### Density of states near the Fermi level, maximum zone-centre phonon frequency without LO shift and minimum optical phonon frequency of crystals that contain manganese

The density of states near the Fermi level, maximum zone-centre phonon frequency without LO shift and minimum optical phonon frequency given below were computed for 6 crystals that contain manganese at the PBE level, with VASP 6.6.1 used for all runs.

| crystal | structure | DOS within 0.2 eV of the Fermi level (states/eV per atom) | max. phonon at Γ, no LO shift (cm⁻¹) | min. optical phonon at Γ (cm⁻¹) |
|---|---|---|---|---|
| V2Mn | CdI2 type | 0.761 | 293.8 | 254.17 |
| MnCoSb | half-Heusler | 0.590 | 242.5 | 187.19 |
| MnCoPdPt | P4mm | 1.307 | 230.2 | 96.64 |
| MnPt | P4/mmm | 0.390 | 209.4 | 175.01 |
| MnCrTe2 | P4/mmm | 0.515 | 170.0 | 47.21 |
| MnAuSb | half-Heusler | 0.477 | 136.3 | 118.07 |

A higher maximum zone-centre phonon frequency without LO shift mostly goes together with a higher density of states near the Fermi level in this table. An exception is found for V2Mn and MnCoPdPt: V2Mn has the higher maximum zone-centre phonon frequency without LO shift of the two (293.8 cm⁻¹ against 230.2 cm⁻¹), yet its density of states near the Fermi level is lower (0.761 states/eV per atom against 1.307 states/eV per atom). In terms of density of states near the Fermi level, MnCoPdPt comes out on top with 1.307 states/eV per atom, and MnPt at the bottom with 0.390 states/eV per atom.